Using VASP 6.6.1 at the HSEsol level, I obtained the band gaps of 14 crystals of two elements, as listed below. All structures were first relaxed with PBE, and I used them as they were. I did not calculate the mean atomic mass. It is fixed by the chemical formula alone.

```
crystal  structure  band gap (eV)  mean atomic mass (u)
CaF2      fluorite            9.1                 26.02
TiO2          Pbcn            4.1                 26.62
TiO2      P4_2/mnm            3.3                 26.62
ZnO       wurtzite            2.3                 40.69
AgCl     rock salt            2.3                 71.66
CdS      NiAs type            1.4                 72.23
Rh2S3         R-3c            1.2                 60.40
Si5Ge         P3m1            1.1                 35.51
YN       rock salt            1.0                 51.46
ScN      rock salt            0.9                 29.48
SbTe4       P4/mcc            0.0                126.43
Sn3As4       Fd-3m            0.0                 93.69
NbTe4       P4/mcc            0.0                120.66
PtTe     NiAs type            0.0                161.34
```

Crystals with a higher mean atomic mass mostly have a smaller band gap. I note an exception in AgCl and ScN: AgCl has the higher mean atomic mass (71.66 u, against 29.48 u for ScN), while its band gap of 2.3 eV is larger than the 0.9 eV of ScN. Comparing CdS with YN gives another exception: although CdS has the higher mean atomic mass, 72.23 u against 51.46 u, its band gap (1.4 eV) is larger than that of YN (1.0 eV).